# Computed mean nearest-neighbour distance, bulk modulus, entropy at 298 K and Young's modulus of crystals that contain phosphorus

The following table collects the calculated mean nearest-neighbour distance, bulk modulus, entropy at 298 K and Young's modulus of 16 crystals that contain phosphorus. The calculations were carried out in UPET at the PET-OMAD-S level.

```
crystal       structure  mean nearest-neighbour distance (Å)  bulk modulus (GPa)  entropy at 298 K (J/(K·mol of atoms))  Young's modulus (GPa)
Ta2AsP               Pc                                2.537              192.44                                   28.1                  255.0
GaB3P4            P-43m                                2.040              135.80                                   14.6                  232.7
NiP2               Pa-3                                2.211              165.26                                   20.0                  215.1
AlB2P3             Imm2                                2.033              127.52                                   14.0                  209.6
YScP2O8           I-4m2                                1.664              146.73                                   15.2                  182.7
SrCaPd4P4          Cmmm                                2.491              116.06                                   32.3                  137.2
Al2BAsP2          I-4m2                                2.225               95.66                                   20.6                  124.2
Y2AsP            P4/mmm                                2.841               78.07                                   31.4                  122.7
ZnGeP2            I-42d                                2.336               80.23                                   27.0                  118.0
Sc2SbP           P4/mmm                                2.777               85.49                                   31.0                  116.3
Ga2AsP            P-4m2                                2.388               71.40                                   30.4                  103.0
Ga2InP3            Imm2                                2.383               73.25                                   29.3                   95.5
LiHgP      half-Heusler                                2.623               59.96                                   35.0                   79.5
In4AsP3           P-43m                                2.561               61.87                                   33.8                   77.4
KZnP           P6_3/mmc                                2.699               38.37                                   35.4                   65.5
AlIn2Sb2P         I-4m2                                2.623               50.56                                   36.9                   63.6
```

Of all crystals listed, AlIn2Sb2P has the highest entropy at 298 K (36.9 J/(K·mol of atoms)) and AlB2P3 the lowest (14.0 J/(K·mol of atoms)). The entropy at 298 K and the mean nearest-neighbour distance tend to rise together across the table. The tendency does not hold for AlIn2Sb2P and Y2AsP. With an entropy at 298 K of 36.9 J/(K·mol of atoms), AlIn2Sb2P exceeds Y2AsP (31.4 J/(K·mol of atoms)), but the mean nearest-neighbour distance of AlIn2Sb2P, 2.623 Å, is smaller than that of Y2AsP, 2.841 Å. The mean entropy at 298 K is 16.4 J/(K·mol of atoms) over the 3 crystals that contain boron and 29.7 J/(K·mol of atoms) over the remaining ones.